This table gathers the volume per atom and formation energy of 9 crystals of two elements, all computed at the SevenNet-0 level with SevenNet 0.13.0.

| crystal | structure | volume per atom (Å³) | formation energy (eV/atom) |
|---|---|---|---|
| SiGe | zinc blende | 21.91 | -0.010 |
| Si7Ge | P-43m | 20.75 | -0.005 |
| Zr2P | P-62m | 18.88 | -1.038 |
| CaZn5 | P6/mmm | 17.88 | -0.241 |
| Ta2W | Fmmm | 17.55 | -0.112 |
| TiAg | P4/nmm | 17.53 | -0.106 |
| Lu2Zn17 | R-3m | 15.95 | -0.205 |
| TiS | NiAs type | 14.91 | -1.443 |
| In2O3 | R-3c | 13.29 | -1.597 |

Crystals with a higher formation energy tend, on the whole, to have a larger volume per atom as well. One departure from the rule concerns TiAg and Zr2P. Although TiAg has the higher formation energy (-0.106 eV/atom, compared with -1.038 eV/atom), its volume per atom of 17.53 Å³ is smaller than the 18.88 Å³ of Zr2P.